**Results for crystals of space group P-6m2 that contain nitrogen: bulk modulus, elastic constant C13, basal-plane phonon-limited resistivity at 300 K and transverse speed of sound**

Each row below is one of 11 crystals of space group P-6m2 that contain nitrogen, with its bulk modulus, elastic constant C13, basal-plane phonon-limited resistivity at 300 K and transverse speed of sound as calculated by the unnamed code using PBEsol.

```json
[
  {"crystal": "NbMo2CN2", "bulk modulus (GPa)": 365.95, "C13 (GPa)": 186, "basal-plane phonon-limited resistivity at 300 K (μΩ cm)": 13.46, "transverse speed of sound (km/s)": 5.271},
  {"crystal": "TaW2CN2", "bulk modulus (GPa)": 393.77, "C13 (GPa)": 206, "basal-plane phonon-limited resistivity at 300 K (μΩ cm)": 15.96, "transverse speed of sound (km/s)": 3.992},
  {"crystal": "V2W3N5", "bulk modulus (GPa)": 380.94, "C13 (GPa)": 210, "basal-plane phonon-limited resistivity at 300 K (μΩ cm)": 18.16, "transverse speed of sound (km/s)": 4.312},
  {"crystal": "HfNb5N6", "bulk modulus (GPa)": 329.53, "C13 (GPa)": 170, "basal-plane phonon-limited resistivity at 300 K (μΩ cm)": 20.30, "transverse speed of sound (km/s)": 4.623},
  {"crystal": "Nb2MoCN2", "bulk modulus (GPa)": 333.32, "C13 (GPa)": 163, "basal-plane phonon-limited resistivity at 300 K (μΩ cm)": 22.41, "transverse speed of sound (km/s)": 4.883},
  {"crystal": "TiMo3N4", "bulk modulus (GPa)": 353.70, "C13 (GPa)": 206, "basal-plane phonon-limited resistivity at 300 K (μΩ cm)": 26.52, "transverse speed of sound (km/s)": 5.230},
  {"crystal": "ZrTaN2", "bulk modulus (GPa)": 309.33, "C13 (GPa)": 173, "basal-plane phonon-limited resistivity at 300 K (μΩ cm)": 29.54, "transverse speed of sound (km/s)": 3.927},
  {"crystal": "Zr2Mo3N5", "bulk modulus (GPa)": 312.57, "C13 (GPa)": 173, "basal-plane phonon-limited resistivity at 300 K (μΩ cm)": 31.32, "transverse speed of sound (km/s)": 4.447},
  {"crystal": "TaW2N3", "bulk modulus (GPa)": 389.72, "C13 (GPa)": 263, "basal-plane phonon-limited resistivity at 300 K (μΩ cm)": 36.73, "transverse speed of sound (km/s)": 3.475},
  {"crystal": "Zr2W3N5", "bulk modulus (GPa)": 326.18, "C13 (GPa)": 184, "basal-plane phonon-limited resistivity at 300 K (μΩ cm)": 41.26, "transverse speed of sound (km/s)": 3.858},
  {"crystal": "Zr3MoN4", "bulk modulus (GPa)": 281.92, "C13 (GPa)": 185, "basal-plane phonon-limited resistivity at 300 K (μΩ cm)": 129.22, "transverse speed of sound (km/s)": 3.800}
]
```

The basal-plane phonon-limited resistivity at 300 K mostly runs against the transverse speed of sound: when the transverse speed of sound is higher, the basal-plane phonon-limited resistivity at 300 K is usually lower. An example that goes the other way: the transverse speed of sound of TiMo3N4 (5.230 km/s) is higher than that of TaW2CN2 (3.992 km/s), and still TiMo3N4 has a higher basal-plane phonon-limited resistivity at 300 K, 26.52 μΩ cm compared with 15.96 μΩ cm.